Densities of states near the Fermi level of crystals of the WC type

The densities of states near the Fermi level shown for the following 6 crystals of the WC type were obtained by calculation, with LDA as the method and FLEUR as the code. These calculations start from structures that had already been relaxed with PBEsol. Unlike the other columns, the mean atomic mass is taken from the formula, not calculated.

```
crystal  DOS within 0.2 eV of the Fermi level (states/eV per atom)  mean atomic mass (u)
MgTi                                                           1.1                  36.1
GaN                                                            0.3                  41.9
MoN                                                            0.5                  55.0
CoCu                                                           1.2                  61.2
AgRu                                                           1.4                 104.5
CuIr                                                           1.2                 127.9
```

- On the whole, the density of states near the Fermi level and the mean atomic mass rise together: a higher density of states near the Fermi level mostly goes with a higher mean atomic mass.
- One exception is MgTi. Its density of states near the Fermi level of 1.1 states/eV per atom is higher than the 0.3 states/eV per atom of GaN, but its mean atomic mass, 36.1 u, is lower than that of GaN, 41.9 u.
- Of all entries, GaN shows the lowest density of states near the Fermi level, 0.3 states/eV per atom, while AgRu shows the highest, 1.4 states/eV per atom.